What follows is a table of defect formation energy, maximum shift of a host atom and outward shift of the neighbours for 10 point defects in crystals that contain sulfur, all of it calculated with SevenNet-0+D3(BJ) in SevenNet.

| crystal | crystal structure | defect | defect formation energy (eV) | max. shift of a host atom (Å) | mean outward shift of neighbours (Å) |
|---|---|---|---|---|---|
| TiSnS4 | P-3m1 | S vacancy (next to 3 Ti), cell of 23 atoms | 2.06 | 0.258 | 0.251 |
| WMoTeS3 | P3m1 | Te-on-Mo antisite, cell of 24 atoms | 3.50 | 0.251 | 0.215 |
| PtS2 | CdI2 type | Pt vacancy, cell of 26 atoms | 0.94 | 0.620 | 0.102 |
| GaInS3 | R32 | In vacancy, cell of 29 atoms | 2.07 | 1.685 | 0.090 |
| WMoSeS3 | P3m1 | Mo-on-W antisite, cell of 24 atoms | −0.12 | 0.009 | −0.004 |
| Zn4CdS5 | R3m | Zn vacancy (site 4 of 4), cell of 29 atoms | 3.45 | 0.141 | −0.106 |
| La3AgGeS7 | P6_3 | La vacancy, cell of 23 atoms | 8.44 | 1.543 | −0.108 |
| GaIn3Se2S2 | P3m1 | S vacancy (site 1 of 2), cell of 31 atoms | 2.12 | 0.147 | −0.147 |
| Ga3In2P3S3 | Pmm2 | S vacancy (2-fold site), cell of 32 atoms | 1.02 | 0.529 | −0.417 |
| GaInSeS | P3m1 | In vacancy (next to 1 In and 3 S), cell of 47 atoms | 1.85 | 1.336 | −0.774 |

The largest outward shift of the neighbours in the table belongs to the S vacancy in TiSnS4, at 0.251 Å, and the smallest to the In vacancy in GaInSeS, at −0.774 Å. In this table I find no clear connection between the maximum shift of a host atom and the outward shift of the neighbours. The 4 crystals that contain indium average −0.312 Å in outward shift of the neighbours. The remaining ones average 0.058 Å.